The mean nearest-neighbour distance and Poisson's ratio of crystals that contain titanium from calculation

I calculated the mean nearest-neighbour distance and Poisson's ratio of 7 crystals that contain titanium with revPBE, using SIESTA 5.4.2, and collect the results in the table below.

```
crystal,structure,mean nearest-neighbour distance (Å),Poisson's ratio
TiMoN2,P-3m1,2.1574,0.2199
TiWC2,P4/mmm,2.1710,0.2170
TiC,rock salt,2.1778,0.2056
TiTaC2,P4/mmm,2.2111,0.1989
TiNbC2,P4/mmm,2.2113,0.1995
ZrTiC2,P4/mmm,2.2764,0.2045
TiRu,CsCl type,2.6846,0.2798
```

In this set, the Poisson's ratio is highest for TiRu and lowest for TiTaC2, at 0.2798 and 0.1989 respectively. The Poisson's ratios and mean nearest-neighbour distances in the table do not vary together in any evident manner.